For 18 fluorine vacancies, the table gives the defect formation energy and maximum gap near the Fermi level. The values come from calculations with PBE, carried out in GPAW.

| crystal | crystal structure | defect | defect formation energy (eV) | max. gap near the Fermi level (eV) |
|---|---|---|---|---|
| Na3ZrF8 | Cmcm | F vacancy (next to 1 Na and 1 Zr), cell of 23 atoms | 0.99 | 4.8 |
| BeF2 | P3_121 | F vacancy, cell of 26 atoms | 2.15 | 5.0 |
| InF3 | R-3c | F vacancy, cell of 31 atoms | 1.33 | 3.3 |
| PbClF | P4/nmm | F vacancy, cell of 23 atoms | 4.77 | 2.5 |
| MgF2 | P4_2/mnm | F vacancy, +1.5% biaxial strain in the (001) plane, cell of 23 atoms | 1.47 | 4.7 |
| CsRbClF | P4mm | F vacancy, cell of 31 atoms | 5.57 | 4.4 |
| Rb2SnF6 | P-3 | F vacancy, cell of 26 atoms | 4.51 | 3.0 |
| CsP4F13 | I-4 | F vacancy (site 3 of 4), cell of 35 atoms | 4.54 | 3.5 |
| BaSn2PbF8 | – | F vacancy (site 3 of 4), sheet, cell of 23 atoms | 4.95 | 2.5 |
| AlF3 | Cmcm | F vacancy (site 2 of 4), cell of 23 atoms | 6.65 | 4.8 |
| RbBiF6 | R-3 | F vacancy, +2% biaxial strain in the (0001) plane, cell of 23 atoms | 2.22 | 3.4 |
| LuF3 | P-3c1 | F vacancy (next to 6 F and 3 Lu), cell of 23 atoms | 5.90 | 5.2 |
| CaClF | – | F vacancy (site 1 of 3), sheet, cell of 35 atoms | 6.24 | 5.0 |
| CaF2 | fluorite | F vacancy, cell of 23 atoms | 0.68 | 5.3 |
| InHF2 | P4/mmm | F vacancy, cell of 31 atoms | 3.55 | 1.0 |
| KH3F4 | R-3c | F vacancy (next to 3 H), cell of 31 atoms | 6.17 | 5.0 |
| Na5AgF6 | P2/m | F vacancy (site 3 of 4), cell of 23 atoms | 5.80 | 2.1 |
| Na3HfF8 | Cmcm | F vacancy (next to 2 F and 4 Na), cell of 23 atoms | −0.44 | 5.3 |

Within this set, knowing the defect formation energy of a crystal says little about its maximum gap near the Fermi level. With a defect formation energy of 5.90 eV, the F vacancy in LuF3 is close to the F vacancy in Na5AgF6 at 5.80 eV. Its maximum gap near the Fermi level of 5.2 eV, however, lies well apart from the 2.1 eV of the F vacancy in Na5AgF6. All defects considered here carry no charge. Their energies are given for exchange of atoms with the pure elements.